# Maximum gap near the Fermi level and maximum atomic spin moment for a set of point defects in crystals that contain zinc

The data set covers 9 point defects in crystals that contain zinc. For each of them it gives the maximum gap near the Fermi level and maximum atomic spin moment, calculated with PBEsol using SIESTA. Before these calculations, the crystal structures had been relaxed with r2SCAN.

\begin{tabular}{lrrrr}
\hline
crystal & crystal structure & defect & max. gap near the Fermi level (eV) & max. spin moment of an atom (μB) \\
\hline
ZnSiN2 & I-42d & Li-doped, cell of 32 atoms & 3.18 & 0.2 \\
ZnS & P6\_3mc & Ti-doped, cell of 32 atoms & 2.08 & 1.6 \\
Zn2SiO4 & I-42d & In-doped, cell of 28 atoms & 2.22 & 0.1 \\
ZnAl2Se4 & I-4 & Zn vacancy, cell of 34 atoms & 2.17 & 0.3 \\
ZnWO4 & P2/c & 12.5\% N & 1.46 & 0.7 \\
ScZnGaO4 & R3m & P-doped, cell of 28 atoms & 0.70 & 0.6 \\
KZnF3 & cubic perovskite & F interstitial, cell of 36 atoms & 4.41 & 0.1 \\
Zn4SeS3 & P-43m & In-doped, cell of 32 atoms & 1.31 & 0.3 \\
ZnO & wurtzite & Mo-doped, cell of 36 atoms & 0.94 & 1.6 \\
\hline
\end{tabular}

On the whole, maximum gap near the Fermi level and maximum atomic spin moment move in opposite directions: where the maximum gap near the Fermi level is larger, the maximum atomic spin moment tends to be smaller. One exception is Ti-doped ZnS: its maximum gap near the Fermi level is larger than that of P-doped ScZnGaO4 (2.08 eV against 0.70 eV), yet its maximum atomic spin moment is larger, at 1.6 μB against 0.6 μB.